## Crystals of space group P3m1 that contain selenium: calculated transverse speed of sound and lattice parameter a

The transverse speed of sound and lattice parameter a given below for 11 crystals of space group P3m1 that contain selenium were obtained from PBE calculations performed with the unnamed code.

```
crystal      transverse speed of sound (km/s)   a (Å)
Cd3Te2Se                                  1.6  4.5833
CdHgTeSe                                  1.4  4.5447
MgHgTeSe                                  1.5  4.4903
Hg6TeSe5                                  1.3  4.4710
ZnCd3Te2Se2                               1.6  4.4469
Cd6TeSe5                                  1.6  4.4321
CdSn2Te2Se                                1.6  4.3969
Zn6TeSe5                                  2.2  4.1022
Zn6TeSe4S                                 2.3  4.0693
Zn2Cd2SeS3                                2.2  4.0464
Be3Cd3Se5S                                2.2  3.9489
```

The lattice parameter a ranges from 3.9489 Å for Be3Cd3Se5S to 4.5833 Å for Cd3Te2Se. On the whole, the lattice parameter a tends to be smaller where the transverse speed of sound is higher. Cd3Te2Se and Hg6TeSe5 depart from this trend: Cd3Te2Se has the higher transverse speed of sound (1.6 km/s against 1.3 km/s), yet its lattice parameter a is larger (4.5833 Å against 4.4710 Å). The lattice parameter a rises steadily on going down the group in the series Zn6TeSe5 4.1022 Å, Cd6TeSe5 4.4321 Å, Hg6TeSe5 4.4710 Å.